For 9 crystals of space group P-3m1 that contain sulfur, the table gives the band gap, volume per atom and density obtained from r2SCAN+D3(BJ)-ATM calculations in the unnamed plane-wave code. The column of mean atomic mass needs no calculation, since it follows from the formula.

| crystal | band gap (eV) | mean atomic mass (u) | volume per atom (Å³) | density (g/cm³) |
|---|---|---|---|---|
| HfTiS4 | 0.61 | 59 | 20.97 | 4.681 |
| ZrTiS4 | 0.58 | 45 | 21.14 | 3.500 |
| Al2SeS2 | 0.98 | 39 | 22.37 | 2.926 |
| V2Pd3S8 | 1.07 | 52 | 22.44 | 3.857 |
| Ga2SeS2 | 0.00 | 57 | 22.63 | 4.146 |
| Hf3SnS8 | 0.15 | 76 | 22.82 | 5.522 |
| HfSn3S8 | 1.05 | 66 | 23.20 | 4.718 |
| In2SeS2 | 0.00 | 75 | 27.29 | 4.535 |
| In2SeS | 1.06 | 85 | 28.20 | 5.016 |

No clear link between the band gap and the mean atomic mass appears among these crystals.